## Table: minimum direct gaps of crystals that contain aluminium

For 9 crystals that contain aluminium, the minimum direct gaps were calculated with RPBE using Quantum ESPRESSO. The results are tabulated below. Geometry: relaxed with PBEsol prior to the calculations recorded here. The mean atomic mass in the table was not calculated in these runs. It follows from the formula.

| crystal | structure | minimum direct gap (eV) | mean atomic mass (u) |
|---|---|---|---|
| AlIn2Sb3 | P3m1 | 0.3 | 103.65 |
| AlIn2As3 | P3m1 | 0.4 | 80.23 |
| AlIn2N3 | P3m1 | 0.4 | 49.77 |
| AlSb | wurtzite | 1.1 | 74.37 |
| AlIn2P3 | P3m1 | 1.3 | 58.26 |
| Al2InP3 | I-4m2 | 1.9 | 43.62 |
| Al2GaP3 | I-4m2 | 1.9 | 36.10 |
| Sc2AlInN4 | R-3m | 2.2 | 35.97 |
| Al2O3 | R-3 | 6.0 | 20.39 |

The table showed a tendency for the minimum direct gap to be smaller in crystals whose mean atomic mass was higher. One case ran the other way: AlSb, with the higher mean atomic mass (74.37 u against 49.77 u for AlIn2N3), had a minimum direct gap of 1.1 eV, larger than the 0.4 eV of AlIn2N3. Averaged over the 6 crystals that contain indium, the minimum direct gap was 1.1 eV, against 3.0 eV for the rest. At the top of the range for minimum direct gap stood Al2O3 with 6.0 eV, and at the bottom stood AlIn2Sb3 with 0.3 eV. The series AlIn2N3 0.4 eV, AlIn2P3 1.3 eV, AlIn2As3 0.4 eV, AlIn2Sb3 0.3 eV showed no steady rise or fall of the minimum direct gap down the group.